# Lattice parameter b and lattice parameter c of crystals of space group Pc that contain oxygen

We calculated lattice parameter b and lattice parameter c for 9 crystals of space group Pc that contain oxygen with PET-OMat-S. UPET was used for all runs. The results are listed below.

\begin{tabular}{lrr}
\hline
crystal & b (Å) & c (Å) \\
\hline
TiVO4 & 4.5991 & 5.479 \\
TiNbO4 & 4.7867 & 5.672 \\
HfVO4 & 4.9442 & 5.365 \\
ZrVO4 & 4.9663 & 5.401 \\
ZrTiO4 & 4.9991 & 5.409 \\
HfWO4 & 5.0305 & 5.479 \\
ZrSnO4 & 5.0554 & 5.564 \\
HfWN2O2 & 5.0913 & 5.237 \\
MgZn3O4 & 5.6989 & 6.226 \\
\hline
\end{tabular}

Of all crystals listed, MgZn3O4 has the largest lattice parameter b (5.6989 Å) and TiVO4 the smallest (4.5991 Å). For these crystals, the lattice parameter b and the lattice parameter c appear unrelated.

Down the group, with only one element changed, the lattice parameter b changes direction along the way: TiVO4 4.5991 Å, ZrVO4 4.9663 Å, HfVO4 4.9442 Å. Splitting the table, the 3 crystals that contain titanium average 4.7950 Å in lattice parameter b. The others average 5.1311 Å.